We calculate the defect formation energy and outward shift of the neighbours of 15 point defects in crystals that contain gallium with MACE-MPA-0 in MACE, and the following table reports the results.

| crystal | crystal structure | defect | defect formation energy (eV) | mean outward shift of neighbours (Å) |
|---|---|---|---|---|
| Al2Ga2Sb2AsP | Pm | Sb vacancy (site 2 of 2), cell of 31 atoms | 1.8 | −0.3 |
| Sr2GaIn2Pb | P3m1 | In vacancy (next to 3 Pb), cell of 23 atoms | 0.4 | −0.3 |
| Ga3InP4 | P-43m | P-on-In antisite, cell of 32 atoms | 1.9 | −0.2 |
| Al2GaAs3 | P3m1 | Al vacancy (site 2 of 2), cell of 23 atoms | 3.4 | −0.2 |
| Li2Zn2GaSb | Pm | Ga-on-Sb antisite (next to 6 Li and 5 Zn), cell of 36 atoms | 0.3 | −0.1 |
| Ga4SbAsP2 | R3m | P-on-As antisite, cell of 32 atoms | −0.1 | −0.1 |
| AlGaO3 | R3c | Al-on-Ga antisite, cell of 40 atoms | −2.9 | −0.1 |
| Ga3AsP2 | Imm2 | Ga-on-As antisite, cell of 30 atoms | 1.3 | 0.0 |
| Ga5BP6 | P3m1 | Ga-on-P antisite (site 3 of 6), cell of 36 atoms | 1.7 | 0.0 |
| AlGa2As3 | Cm | As-on-Al antisite (site 2 of 2), cell of 24 atoms | 1.9 | 0.1 |
| AlGaPN | Pmm2 | Ga-on-P antisite, cell of 32 atoms | 1.5 | 0.1 |
| Al3Ga2InAs2P4 | P1 | In-on-Al antisite (site 3 of 3), cell of 36 atoms | 0.7 | 0.1 |
| AlGaInN3 | Pmm2 | Ga vacancy, cell of 23 atoms | 7.3 | 0.2 |
| Al2Ga2PN3 | P3m1 | P-on-N antisite (site 2 of 3), cell of 32 atoms | 2.5 | 0.2 |
| GaBSb2 | R3m | Sb-on-B antisite, cell of 28 atoms | −0.8 | 0.5 |

The Ga vacancy in AlGaInN3 shows the highest defect formation energy in the table (7.3 eV), while the Al-on-Ga antisite in AlGaO3 shows the lowest (−2.9 eV). In this table the defect formation energy and the outward shift of the neighbours show no clear relation. The defects are neutral, and their energies refer to atoms exchanged with the pure elements.